### Table of crystals of space group Pmmm with their density and mean nearest-neighbour distance

Here we compare 9 crystals of space group Pmmm by their density and mean nearest-neighbour distance. All values come from calculations with PBE in GPAW.

| crystal | density (g/cm³) | mean nearest-neighbour distance (Å) |
|---|---|---|
| Mg3ZnF8 | 3.47 | 2.0213 |
| CaCuSeO | 4.33 | 2.3095 |
| ZrTiSi2 | 4.95 | 2.7081 |
| Si2GeSnO8 | 5.37 | 1.8522 |
| Sc4AlInIr2 | 7.69 | 2.8585 |
| Ta2Al3Ru3 | 10.17 | 2.6658 |
| HfTaB4 | 11.64 | 2.0202 |
| TiTa7C8 | 13.17 | 2.2248 |
| Ta5Nb | 14.86 | 2.7638 |

In this table, the mean nearest-neighbour distance and the density show no clear relation. Of all entries, Ta5Nb has the highest density, at 14.86 g/cm³, and Mg3ZnF8 the lowest density, at 3.47 g/cm³.